## Crystals of three elements: calculated elastic constant C12, Young's modulus, Fermi velocity and Debye temperature

The elastic constant C12, Young's modulus, Fermi velocity and Debye temperature reported here for 10 crystals of three elements are calculated values. I obtained them with PBE, as implemented in the unnamed code, and list them in the table.

| crystal | C12 (GPa) | Young's modulus (GPa) | mean Fermi velocity (×10⁵ m/s) | elastic Debye temperature (K) |
|---|---|---|---|---|
| ZrTiC2 (P4/mmm) | 133.54 | 400 | 4.8 | 775 |
| NbMoN2 (P-3m1) | 213.66 | 513 | 5.9 | 740 |
| LiAl2Co (Heusler) | 83.68 | 173 | 5.2 | 597 |
| ZrMoN2 (R-3m) | 207.48 | 308 | 4.8 | 570 |
| Al2CoRh (P4/mmm) | 130.31 | 269 | 3.8 | 552 |
| Al2RhRu (Heusler) | 121.18 | 295 | 7.8 | 534 |
| FeCo2Si (Heusler) | 172.32 | 232 | 3.0 | 511 |
| RuMoN2 (R-3m) | 315.86 | 212 | 4.5 | 446 |
| TiNbMo2 (Heusler) | 148.13 | 115 | 4.8 | 293 |
| Na2CdPb (F-43m) | 20.85 | 26 | 6.9 | 146 |

On the whole, the Young's modulus rises with the Debye temperature: where the Debye temperature is higher, the Young's modulus is mostly higher too. I find a departure from this tendency in LiAl2Co and Al2RhRu. The Debye temperature is 597 K for LiAl2Co and 534 K for Al2RhRu, so it is higher for LiAl2Co, yet the Young's modulus of LiAl2Co, 173 GPa, is lower than the 295 GPa of Al2RhRu. Of the crystals in the table, ZrTiC2 has the highest Debye temperature, 775 K, and Na2CdPb has the lowest, 146 K.